The table lists the Fermi velocity and density of states near the Fermi level of 9 crystals that contain indium, as calculated with LDA in GPAW. Structures relaxed beforehand with r2SCAN were used.

| crystal | structure | mean Fermi velocity (×10⁵ m/s) | DOS within 0.2 eV of the Fermi level (states/eV per atom) |
|---|---|---|---|
| InCuAu2 | P4/mmm | 11.8 | 0.289 |
| InAg2Au | P4/mmm | 12.0 | 0.290 |
| InAgSn | P3m1 | 10.3 | 0.391 |
| AlInAs2 | P-3m1 | 6.6 | 0.396 |
| InSb | I-4m2 | 11.7 | 0.416 |
| In2SbN | P-4m2 | 4.6 | 0.422 |
| InBSb2 | C222 | 7.5 | 0.484 |
| In2TeS | R-3m | 7.1 | 0.507 |
| V2In | I4/mmm | 3.3 | 0.743 |

The Fermi velocity mostly decreases as the density of states near the Fermi level increases. An exception is InBSb2: its density of states near the Fermi level is higher than that of AlInAs2 (0.484 states/eV per atom against 0.396 states/eV per atom), yet its Fermi velocity is higher (7.5 ×10⁵ m/s against 6.6 ×10⁵ m/s). In addition, In2TeS deviates from the tendency when compared with In2SbN. Its density of states near the Fermi level is higher (0.507 states/eV per atom compared with 0.422 states/eV per atom), whereas its Fermi velocity is higher than that of In2SbN (7.1 ×10⁵ m/s compared with 4.6 ×10⁵ m/s).